Unnamed-code calculations with rVV10 give the mean nearest-neighbour distance, maximum zone-centre phonon frequency without LO shift and minimum optical phonon frequency of the 10 crystals that contain tellurium listed here.

```
crystal            mean nearest-neighbour distance (Å)  max. phonon at Γ, no LO shift (cm⁻¹)  min. optical phonon at Γ (cm⁻¹)
TeC (P2_13)                                      2.222                                 340.4                           -202.8
GeBiTe3 (P-31m)                                  2.734                                 262.6                             18.2
MoTeSe (P-6m2)                                   2.670                                 315.9                             23.5
Pb2Bi2Te5 (P-3m1)                                3.131                                 128.9                             23.8
Ge2Bi2Te5 (P-3m1)                                3.028                                 169.3                             29.3
GeSb2Te2S2 (R3m)                                 2.849                                 223.7                             35.9
Sn3Te5Se (R3)                                    3.000                                 138.2                             48.7
Hf3Te5Se (R3)                                    2.821                                 181.0                             53.2
NbTe2 (R3m)                                      2.839                                 223.9                             92.5
CrTe2 (P-3m1)                                    2.723                                 217.5                             99.1
```

Extremes of mean nearest-neighbour distance: Pb2Bi2Te5 at 3.131 Å and TeC at 2.222 Å. Where the mean nearest-neighbour distance is larger, the maximum zone-centre phonon frequency without LO shift is usually lower. The trend does not hold for GeSb2Te2S2 and Hf3Te5Se: with a larger mean nearest-neighbour distance (2.849 Å against 2.821 Å), GeSb2Te2S2 has a higher maximum zone-centre phonon frequency without LO shift (223.7 cm⁻¹ against 181.0 cm⁻¹). Phonon frequencies listed as negative are imaginary, so the structure in this form is not dynamically stable.